## Computed electron affinity, minimum direct gap and ionisation energy of single layers

The table below lists electron affinity, minimum direct gap and ionisation energy for 9 single layers, all calculated with HSE06@PBE in GPAW. Before these calculations, the structures were relaxed with a different method, PBEsol.

| crystal | electron affinity (eV) | minimum direct gap (eV) | ionisation energy (eV) |
|---|---|---|---|
| SnBi2Te4 | 4.108 | 1.141 | 5.1 |
| Bi2Sb2Te2SeS3 | 4.537 | 1.343 | 6.1 |
| BP | 3.982 | 1.357 | 5.3 |
| CdSe | 4.473 | 2.414 | 5.5 |
| AlBP2 | 3.338 | 2.481 | 5.6 |
| SiP | 3.567 | 2.615 | 6.2 |
| ZnI2 | 3.698 | 3.258 | 6.6 |
| CaI2 | 2.200 | 5.795 | 7.3 |
| ZrHfO4 | 2.532 | 6.700 | 9.1 |

Of all the crystals listed, Bi2Sb2Te2SeS3 has the largest electron affinity (4.537 eV) and CaI2 the smallest (2.200 eV). Sorting by minimum direct gap mostly sorts by electron affinity in reverse: crystals with a larger minimum direct gap generally show a smaller electron affinity. ZnI2 goes against this: its minimum direct gap is larger than that of AlBP2 (3.258 eV against 2.481 eV), yet its electron affinity is larger (3.698 eV against 3.338 eV).